This table summarises the elastic constant C13, shear modulus, Poisson's ratio and minimum optical phonon frequency of 13 crystals that contain lead. The values are not measured but were calculated with LDA in VASP.

```json
[
  {"crystal": "SiPbS4", "structure": "P-4m2", "C13 (GPa)": 22.4, "shear modulus (GPa)": 15.8, "Poisson's ratio": 0.31, "min. optical phonon at Γ (cm⁻¹)": 26.07},
  {"crystal": "SnPbBi2O6", "structure": "R3", "C13 (GPa)": 62.5, "shear modulus (GPa)": 16.1, "Poisson's ratio": 0.41, "min. optical phonon at Γ (cm⁻¹)": 83.11},
  {"crystal": "CdPbTeSe", "structure": "R3m", "C13 (GPa)": 48.7, "shear modulus (GPa)": 23.5, "Poisson's ratio": 0.33, "min. optical phonon at Γ (cm⁻¹)": 64.77},
  {"crystal": "Si2Pb3C", "structure": "I-4m2", "C13 (GPa)": 47.7, "shear modulus (GPa)": 26.4, "Poisson's ratio": 0.31, "min. optical phonon at Γ (cm⁻¹)": 34.46},
  {"crystal": "Pb2SeS", "structure": "R-3m", "C13 (GPa)": 50.1, "shear modulus (GPa)": 33.9, "Poisson's ratio": 0.27, "min. optical phonon at Γ (cm⁻¹)": 59.44},
  {"crystal": "Ca2ZrPbO6", "structure": "P4/mmm", "C13 (GPa)": 78.0, "shear modulus (GPa)": 70.7, "Poisson's ratio": 0.31, "min. optical phonon at Γ (cm⁻¹)": -244.12},
  {"crystal": "Sr2ZrPbO6", "structure": "P4/mmm", "C13 (GPa)": 78.5, "shear modulus (GPa)": 79.8, "Poisson's ratio": 0.28, "min. optical phonon at Γ (cm⁻¹)": -188.32},
  {"crystal": "BePbN2", "structure": "I-42d", "C13 (GPa)": 116.0, "shear modulus (GPa)": 81.8, "Poisson's ratio": 0.27, "min. optical phonon at Γ (cm⁻¹)": 117.37},
  {"crystal": "Ba2ZrPbO6", "structure": "P4/mmm", "C13 (GPa)": 82.5, "shear modulus (GPa)": 86.5, "Poisson's ratio": 0.26, "min. optical phonon at Γ (cm⁻¹)": -33.77},
  {"crystal": "BaSn2PbO6", "structure": "P4/mmm", "C13 (GPa)": 99.2, "shear modulus (GPa)": 95.8, "Poisson's ratio": 0.26, "min. optical phonon at Γ (cm⁻¹)": -85.56},
  {"crystal": "BaHf2PbO6", "structure": "P4/mmm", "C13 (GPa)": 94.5, "shear modulus (GPa)": 103.2, "Poisson's ratio": 0.27, "min. optical phonon at Γ (cm⁻¹)": -80.88},
  {"crystal": "NbAlPb2O6", "structure": "P4/mmm", "C13 (GPa)": 125.6, "shear modulus (GPa)": 111.5, "Poisson's ratio": 0.26, "min. optical phonon at Γ (cm⁻¹)": -84.61},
  {"crystal": "Si7PbC8", "structure": "P3m1", "C13 (GPa)": 62.0, "shear modulus (GPa)": 158.2, "Poisson's ratio": 0.19, "min. optical phonon at Γ (cm⁻¹)": 60.12}
]
```

In general, the shear modulus increases with the elastic constant C13, although the correspondence is not strict. One departure concerns BePbN2 and Si7PbC8. With an elastic constant C13 of 116.0 GPa, BePbN2 exceeds Si7PbC8 (62.0 GPa), while its shear modulus, at 81.8 GPa, is lower than that of Si7PbC8, at 158.2 GPa. Where the table lists a negative phonon frequency, the frequency is in fact imaginary, and the structure cannot be regarded as stable in this form. Calculations such as these do not indicate whether all of the crystals can be made. Certain of them exist solely on paper.